We calculate the outward shift of the neighbours and defect formation energy of 16 point defects in crystals that contain fluorine. We use PBE and run the calculations in the unnamed plane-wave code. The table below shows the results.

| crystal | crystal structure | defect | mean outward shift of neighbours (Å) | defect formation energy (eV) |
|---|---|---|---|---|
| LuYSe2F2 | R-3m | F vacancy, cell of 23 atoms | -0.26 | 5.37 |
| NaCo5O3F5 | Cm | O vacancy (site 3 of 3), cell of 27 atoms | -0.10 | 3.14 |
| BeF2 | P3_121 | Be vacancy, cell of 26 atoms | -0.05 | 12.00 |
| Ag2F | CdI2 type | F vacancy, cell of 26 atoms | -0.02 | 2.72 |
| GaF3 | R-3c | Ga vacancy, cell of 31 atoms | -0.02 | 13.71 |
| CsHgF3 | P4/mmm | F vacancy (site 1 of 2), +2% biaxial strain in the (001) plane, cell of 29 atoms | 0.02 | 2.83 |
| Rb2IrF6 | P-3m1 | F vacancy, cell of 26 atoms | 0.03 | 3.83 |
| InBTeF4 | F-43m | In vacancy, cell of 27 atoms | 0.05 | 2.59 |
| ZnF2 | P4_2/mnm | F vacancy, cell of 23 atoms | 0.07 | 5.04 |
| Cs2Tl2Cl3F3 | R3m | Cs vacancy (12-fold site), cell of 29 atoms | 0.10 | 4.96 |
| BaCdPF | P4/nmm | F vacancy, cell of 31 atoms | 0.13 | 6.13 |
| CaF2 | fluorite | Ca vacancy, cell of 23 atoms | 0.17 | 13.57 |
| Ca3PbF8 | P4/mmm | Ca vacancy (site 2 of 2), cell of 23 atoms | 0.18 | 10.95 |
| Ta2O2F3 | C2/c | Ta vacancy, cell of 27 atoms | 0.18 | -0.08 |
| ZnCdCu2F8 | Cccm | Cu vacancy (site 1 of 2), cell of 23 atoms | 0.26 | 4.31 |
| AgHF2 | R-3m | Ag vacancy, cell of 51 atoms | 0.37 | 0.60 |

We find no clear link between the outward shift of the neighbours and the defect formation energy in these crystals. The Ag vacancy in AgHF2 has the largest outward shift of the neighbours in the table, at 0.37 Å. The F vacancy in LuYSe2F2 has the smallest, at -0.26 Å.